**Calculated band gaps of crystals of space group Pm that contain germanium**

The values below are calculated, not measured. They give the band gaps of 6 crystals of space group Pm that contain germanium, from RPBE runs in Quantum ESPRESSO 7.5. The structures used here come from an earlier relaxation with PBEsol. Unlike the other columns, the mean atomic mass follows directly from the formula.

| crystal | band gap (eV) | mean atomic mass (u) |
|---|---|---|
| ZrNiPt2Ge4 | 0.000 | 103.82 |
| ZrNiPd2Ge4 | 0.000 | 81.66 |
| ZrCo2NiGe4 | 0.000 | 69.79 |
| HfSi3Ge2N8 | 2.875 | 37.15 |
| Si3Ge3N8 | 3.458 | 29.59 |
| Si2GeN4 | 3.847 | 26.40 |

The table shows a trend. When the mean atomic mass is higher, the band gap is mostly smaller. Of the crystals here, 3 contain zirconium. For them the mean band gap is 0.000 eV, against 3.393 eV for the others.